### Values of lattice parameter c, Drude plasma energy and basal-plane product of resistivity and mean free path for crystals of space group P4/mmm

The following 10 crystals of space group P4/mmm are shown with lattice parameter c, Drude plasma energy and basal-plane product of resistivity and mean free path. The calculations used LDA and were run in SIESTA 5.4.2.

```
crystal  c (Å)  Drude plasma energy (eV)  basal-plane product of resistivity and mean free path (×10⁻¹⁶ Ω m²)
ZnPd     3.276                      7.52                                                               14.036
AgPb     3.651                      7.88                                                               10.689
IrRu     3.774                     10.22                                                                3.764
AuPd     3.820                      6.62                                                                7.995
PdPt     3.843                      7.90                                                                4.029
RhW      3.870                      7.39                                                                7.141
IrW      3.873                      7.54                                                                7.194
AuRh     3.888                      6.81                                                                4.346
TiAl     4.014                      5.04                                                                7.761
AgAu     4.056                      8.74                                                                8.614
```

Of these crystals, IrRu has the highest Drude plasma energy, at 10.22 eV. TiAl has the lowest Drude plasma energy, at 5.04 eV. The Drude plasma energy does not follow the lattice parameter c in any clear way.